# Crystals that contain mercury: effective hole mass, effective electron mass and band gap

Listed below are the effective hole mass, effective electron mass and band gap of 17 crystals that contain mercury. All values were obtained from PBEsol calculations in VASP.

| crystal | hole mass (mₑ) | electron mass (mₑ) | band gap (eV) |
|---|---|---|---|
| CsHgAs3O6 (R3) | 0.926 | 1.007 | 1.5 |
| Sc2Hg3Sb4 (P-43m) | 0.113 | 0.397 | 0.3 |
| MgBe3HgS5 (R3m) | 0.749 | 0.331 | 1.4 |
| K4HgAsP (R3m) | 2.013 | 0.269 | 0.8 |
| Mg2BeCd2HgS6 (Pm) | 0.455 | 0.194 | 1.6 |
| Zn2HgS3 (P1) | 0.549 | 0.178 | 0.7 |
| Mg5HgTeSe4S (Cm) | 0.406 | 0.160 | 1.3 |
| Mg3HgSe4 (Pm) | 0.351 | 0.137 | 1.2 |
| Zn3Cd2HgS6 (Pm) | 0.272 | 0.118 | 1.0 |
| Hg2Ge2N3Cl3 (R3) | 0.733 | 0.117 | 0.3 |
| Mg3Hg3SeS5 (P31m) | 0.257 | 0.095 | 0.6 |
| Mg2Cd3HgTe6 (C2) | 0.202 | 0.080 | 0.9 |
| ZnHgS2 (Pmc2_1) | 0.210 | 0.076 | 0.5 |
| Mg3Hg3Se4S2 (Cm) | 0.177 | 0.061 | 0.4 |
| MgCd2HgTe4 (Pm) | 0.161 | 0.060 | 0.6 |
| MgZn3Hg2Se6 (Cc) | 0.148 | 0.055 | 0.5 |
| Zn3HgTeSe3 (Cm) | 0.151 | 0.047 | 0.4 |

Of the crystals in the table, CsHgAs3O6 has the largest effective electron mass (1.007 mₑ) and Zn3HgTeSe3 the smallest effective electron mass (0.047 mₑ). For most pairs of crystals in the table, the one with the larger effective hole mass also has the larger effective electron mass. Hg2Ge2N3Cl3 and Sc2Hg3Sb4 do not follow this trend. Hg2Ge2N3Cl3 has the larger effective hole mass (0.733 mₑ against 0.113 mₑ), but its effective electron mass is smaller (0.117 mₑ against 0.397 mₑ).